Here 13 crystals that contain oxygen appear with their band gap, formation energy, volume per atom and effective hole mass, each computed with PBE+D3(BJ) using SIESTA.

```
crystal             band gap (eV)  formation energy (eV/atom)  volume per atom (Å³)  hole mass (mₑ)
CaCdSi2O6 (C2/c)              3.5                      -2.664                 12.22           2.304
Na2BeSiO4 (Pc)                4.7                      -2.509                 10.69           3.323
Mg3Zn2O5 (Immm)               2.8                      -2.437                  9.59           1.549
Mg2SiH2O5 (Imm2)              4.3                      -2.243                 11.64           5.896
CaZn3O4 (P-43m)               1.6                      -1.935                 13.21           0.944
Mg2GeH2O5 (Imm2)              3.5                      -1.874                 12.54           5.686
MgZn2CdO4 (Pm)                0.8                      -1.683                 13.15           0.559
CsRbAs2O4 (Pmc2_1)            3.6                      -1.522                 20.87           3.008
Zn3CdO4 (P-43m)               0.5                      -1.441                 12.94           0.291
MgZnCdS2O (Cmc2_1)            1.3                      -1.253                 18.40           0.659
ZnSn3O4 (Pmm2)                0.7                      -1.244                 17.61           0.795
Li2Bi2SO3 (Imm2)              1.4                      -1.234                 19.15           0.744
CsAgO (I4/mmm)                1.5                      -0.869                 27.06           2.290
```

Of all entries, Mg2SiH2O5 reaches the largest effective hole mass (5.896 mₑ), while Zn3CdO4 stays at the smallest (0.291 mₑ). The table shows a tendency for the effective hole mass to increase with the band gap. MgZnCdS2O and ZnSn3O4 go against this tendency: MgZnCdS2O has the larger band gap (1.3 eV against 0.7 eV), yet its effective hole mass is smaller (0.659 mₑ against 0.795 mₑ). The 6 crystals that contain zinc have a mean effective hole mass of 0.799 mₑ, the others one of 3.322 mₑ.

As is usual for PBE+D3(BJ), the calculated band gaps are likely smaller than the measured ones. The calculations do not establish that all of these crystals can be made. Some of them are purely theoretical.